## Crystals of three elements: minimum direct gaps

Calculations with MN15-L, performed in VASP, provide the minimum direct gaps of 19 crystals of three elements, which are shown in the table. The crystal structures were relaxed beforehand with a different method, r2SCAN. The column for mean atomic mass comes from the chemical formula alone and not from the calculations.

```json
[
  {"crystal": "KNbO3 (R-3)", "mean atomic mass (u)": 36.00, "minimum direct gap (eV)": 4.74},
  {"crystal": "Mg2PbS3 (P-3m1)", "mean atomic mass (u)": 58.66, "minimum direct gap (eV)": 2.72},
  {"crystal": "Al4SbAs3 (Amm2)", "mean atomic mass (u)": 56.81, "minimum direct gap (eV)": 1.19},
  {"crystal": "PbTiO3 (cubic perovskite)", "mean atomic mass (u)": 60.61, "minimum direct gap (eV)": 2.24},
  {"crystal": "Ga4SbAs3 (P6_3mc)", "mean atomic mass (u)": 78.18, "minimum direct gap (eV)": 0.92},
  {"crystal": "ZrHfO4 (Pc)", "mean atomic mass (u)": 55.62, "minimum direct gap (eV)": 5.01},
  {"crystal": "NaNbO3 (R-3)", "mean atomic mass (u)": 32.78, "minimum direct gap (eV)": 4.80},
  {"crystal": "BaPdS3 (P6_3/mmc)", "mean atomic mass (u)": 67.99, "minimum direct gap (eV)": 0.73},
  {"crystal": "LaAlO3 (R-3c)", "mean atomic mass (u)": 42.78, "minimum direct gap (eV)": 4.39},
  {"crystal": "CdSO4 (Cmcm)", "mean atomic mass (u)": 34.74, "minimum direct gap (eV)": 4.46},
  {"crystal": "HgCdTe2 (P3m1)", "mean atomic mass (u)": 142.05, "minimum direct gap (eV)": 0.16},
  {"crystal": "CaSO4 (Cmcm)", "mean atomic mass (u)": 22.69, "minimum direct gap (eV)": 5.29},
  {"crystal": "Zr3HfO8 (I-42m)", "mean atomic mass (u)": 48.35, "minimum direct gap (eV)": 5.04},
  {"crystal": "Al4GaSb5 (I-4)", "mean atomic mass (u)": 78.65, "minimum direct gap (eV)": 1.86},
  {"crystal": "LiNbO3 (R-3)", "mean atomic mass (u)": 29.57, "minimum direct gap (eV)": 4.65},
  {"crystal": "Ga4SbAs3 (Amm2)", "mean atomic mass (u)": 78.18, "minimum direct gap (eV)": 0.64},
  {"crystal": "ScAlO3 (R-3c)", "mean atomic mass (u)": 23.99, "minimum direct gap (eV)": 5.18},
  {"crystal": "BaPtS3 (P6_3/mmc)", "mean atomic mass (u)": 85.72, "minimum direct gap (eV)": 1.39},
  {"crystal": "GeSnO4 (Pmmm)", "mean atomic mass (u)": 42.56, "minimum direct gap (eV)": 2.08}
]
```

The largest minimum direct gap in the table belongs to CaSO4 (5.29 eV), while HgCdTe2 has the smallest (0.16 eV). As a rule, though not without exceptions, the crystals whose minimum direct gap is larger are those whose mean atomic mass is lower. A case that does not fit is that of ZrHfO4 and CdSO4. The minimum direct gap is 5.01 eV for ZrHfO4 and 4.46 eV for CdSO4, and the mean atomic mass is 55.62 u and 34.74 u, so the crystal with the larger minimum direct gap here has the higher mean atomic mass. In the series LiNbO3 4.65 eV, NaNbO3 4.80 eV, KNbO3 4.74 eV, only one element changes, moving down a group of the periodic table, but the minimum direct gap neither rises nor falls all the way.